### Crystals that contain zinc: band gap, density of states near the Fermi level and density

Below are 9 crystals that contain zinc. The columns give their band gap, density of states near the Fermi level and density. These values come from PBEsol calculations in VASP. The mean atomic mass is not a calculated result. It follows from the formula.

\begin{tabular}{lrrrrr}
\hline
crystal & structure & band gap (eV) & mean atomic mass (u) & DOS within 0.2 eV of the Fermi level (states/eV per atom) & density (g/cm³) \\
\hline
Zn4CuAs3 & P-6m2 & 0.0 & 69 & 0.3 & 6.5 \\
LiZn & P4/mmm & 0.0 & 36 & 0.3 & 4.3 \\
Na6ZnGa2 & C2/m & 0.0 & 38 & 0.4 & 2.4 \\
Hf2Zn & I4/mmm & 0.0 & 141 & 0.7 & 12.3 \\
Y3Zn2Cu & P4/mmm & 0.0 & 77 & 1.0 & 6.0 \\
La2ZnPtGe2 & P-6m2 & 0.0 & 114 & 0.6 & 8.4 \\
Zn3Te2S & I4/mmm & 0.0 & 81 & 0.3 & 6.4 \\
ZnNiAu2 & P4/mmm & 0.0 & 130 & 0.3 & 15.0 \\
CaMnZn & P4/nmm & 0.0 & 53 & 0.8 & 4.4 \\
\hline
\end{tabular}

The density ranges from 2.4 g/cm³ to 15.0 g/cm³. The low end is Na6ZnGa2. The high end is ZnNiAu2. The mean atomic mass mostly grows with the density. A few crystals may break this pattern. An exception: Zn4CuAs3 has a density of 6.5 g/cm³, above the 6.0 g/cm³ of Y3Zn2Cu. Its mean atomic mass, 69 u, is lower than the 77 u of Y3Zn2Cu. The volume per atom of Y3Zn2Cu is 21.2 Å³. For Zn4CuAs3 it is 17.6 Å³. Density equals mean atomic mass divided by volume per atom. The larger volume outweighs the heavier atoms of Y3Zn2Cu. This is why Y3Zn2Cu is less dense than Zn4CuAs3.